Formation energy, net spin moment per atom outside the frozen 4f shells and volume per atom of crystals that contain manganese

The formation energy, net spin moment per atom outside the frozen 4f shells and volume per atom of 7 crystals that contain manganese are tabulated below. I obtained them from calculations with PBE, carried out in VASP. Mean atomic masses are taken from the formulas, not from the calculations.

\begin{tabular}{lrrrrr}
\hline
crystal & structure & mean atomic mass (u) & formation energy (eV/atom) & net moment per atom, without frozen 4f (μB) & volume per atom (Å³) \\
\hline
Tm2Mn9Co3As7 & Pm & 73 & -0.399 & 0.636 & 14.4 \\
Tm3Mn4Si4 & Immm & 76 & -0.524 & 0.818 & 16.5 \\
LaPrMn4Si4 & P4/mmm & 61 & -0.540 & 0.716 & 16.9 \\
NdTmMn5Sn & Cmcm & 88 & 0.070 & 0.472 & 18.7 \\
TbMn2S4 & Cccm & 57 & -1.320 & 0.000 & 20.1 \\
Nd2Mn2SiS8 & Cmcm & 53 & -1.396 & 0.625 & 20.9 \\
Nd4Ho8Mn5Bi & Immm & 132 & -0.018 & 0.388 & 26.1 \\
\hline
\end{tabular}

The formation energy ranges from -1.396 eV/atom for Nd2Mn2SiS8 to 0.070 eV/atom for NdTmMn5Sn. I see a tendency for the formation energy to follow the mean atomic mass: where the mean atomic mass is higher, the formation energy is mostly higher too.

I find that Tm3Mn4Si4 and Tm2Mn9Co3As7 break the tendency. Tm3Mn4Si4 has the higher mean atomic mass (76 u to 73 u), while its formation energy, -0.524 eV/atom, is lower than that of Tm2Mn9Co3As7, -0.399 eV/atom. Mean formation energy: -0.284 eV/atom for the 3 crystals that contain thulium, -0.819 eV/atom for the others.